Elastic constant C12, minimum optical phonon frequency and maximum zone-centre phonon frequency without LO shift for a set of crystals of space group P3m1

The table below gives the calculated elastic constant C12, minimum optical phonon frequency and maximum zone-centre phonon frequency without LO shift of 12 crystals of space group P3m1, obtained with Stillinger-Weber in LAMMPS.

| crystal | C12 (GPa) | min. optical phonon at Γ (cm⁻¹) | max. phonon at Γ, no LO shift (cm⁻¹) |
|---|---|---|---|
| Cd5HgSe4S2 | 35.38 | 32.60 | 366 |
| Zn2CdTeSe2 | 47.10 | 53.44 | 314 |
| Zn2CdHg3Se6 | 43.79 | 22.85 | 313 |
| Zn5Hg3S8 | 67.66 | 23.88 | 455 |
| Cd5Hg3SeS7 | 41.04 | 25.99 | 378 |
| Zn5CdSeS5 | 57.74 | 42.37 | 461 |
| Zn3Hg3Se5S | 48.94 | 26.74 | 417 |
| Zn4Cd4SeS7 | 48.89 | 31.60 | 448 |
| Zn3HgSe4 | 47.43 | 39.03 | 329 |
| Zn6CdHgS8 | 60.72 | 27.70 | 461 |
| Cd2Hg6Se3S5 | 45.28 | 20.65 | 358 |
| Zn3Cd3Te5S | 35.64 | 26.35 | 344 |

The elastic constant C12 generally follows the maximum zone-centre phonon frequency without LO shift: where one is higher, the other is usually higher. One exception is Cd5HgSe4S2, whose maximum zone-centre phonon frequency without LO shift of 366 cm⁻¹ is higher than the 314 cm⁻¹ of Zn2CdTeSe2, whilst its elastic constant C12, 35.38 GPa, is lower than 47.10 GPa.